This screening covers 9 crystals with the Heusler structure that contain ruthenium. For each crystal, the density and lattice parameter a were computed at the r2SCAN level using GPAW 26.7.0.

```
crystal  density (g/cm³)  a (Å)
AlCu2Ru              8.3   5.89
TiNbRu2              9.4   6.24
TiVRu2               9.0   6.06
TiTaRu2             11.8   6.24
ScGa2Ru              7.8   6.25
CrRu2Si              9.2   5.89
ScZn2Ru              7.6   6.24
LiTaRu2             11.5   6.09
NbAlRu2              9.1   6.16
```

The data give no sign of a systematic connection between density and lattice parameter a.